## Calculated density, band gap and mean nearest-neighbour distance of crystals of space group P6_3/mmc that contain oxygen

We list below the density, band gap and mean nearest-neighbour distance of 11 crystals of space group P6_3/mmc that contain oxygen. None of these numbers is measured: all come from PBE calculations run in CP2K 2026.2.

```json
[
  {"crystal": "BaTaO3", "density (g/cm³)": 8.18, "band gap (eV)": 0.00, "mean nearest-neighbour distance (Å)": 2.2445},
  {"crystal": "InAuO2", "density (g/cm³)": 9.16, "band gap (eV)": 0.00, "mean nearest-neighbour distance (Å)": 2.1118},
  {"crystal": "YAuO2", "density (g/cm³)": 7.78, "band gap (eV)": 2.74, "mean nearest-neighbour distance (Å)": 2.1070},
  {"crystal": "NaCoO2", "density (g/cm³)": 4.82, "band gap (eV)": 0.84, "mean nearest-neighbour distance (Å)": 2.0601},
  {"crystal": "GaAgO2", "density (g/cm³)": 6.89, "band gap (eV)": 0.50, "mean nearest-neighbour distance (Å)": 2.0552},
  {"crystal": "GaAuO2", "density (g/cm³)": 9.81, "band gap (eV)": 0.00, "mean nearest-neighbour distance (Å)": 2.0526},
  {"crystal": "ScGaO3", "density (g/cm³)": 4.74, "band gap (eV)": 2.64, "mean nearest-neighbour distance (Å)": 1.9952},
  {"crystal": "Ca3BPO3", "density (g/cm³)": 2.58, "band gap (eV)": 2.40, "mean nearest-neighbour distance (Å)": 1.9763},
  {"crystal": "LuAlO3", "density (g/cm³)": 7.16, "band gap (eV)": 3.41, "mean nearest-neighbour distance (Å)": 1.9413},
  {"crystal": "LiO", "density (g/cm³)": 2.29, "band gap (eV)": 2.03, "mean nearest-neighbour distance (Å)": 1.8122},
  {"crystal": "GeO2", "density (g/cm³)": 2.69, "band gap (eV)": 2.36, "mean nearest-neighbour distance (Å)": 1.7372}
]
```

The density ranges from 2.29 g/cm³ for LiO up to 9.81 g/cm³ for GaAuO2. As a rule of thumb, a larger mean nearest-neighbour distance goes with a higher density in this table, with some exceptions. One exception: YAuO2 has a larger mean nearest-neighbour distance than GaAuO2 (2.1070 Å against 2.0526 Å), while its density is lower (7.78 g/cm³ against 9.81 g/cm³). NaCoO2 and LuAlO3 also go against the tendency. Although NaCoO2 has the larger mean nearest-neighbour distance (2.0601 Å compared with 1.9413 Å), its density (4.82 g/cm³) is lower than that of LuAlO3 (7.16 g/cm³). With PBE, calculated band gaps usually come out smaller than the measured values.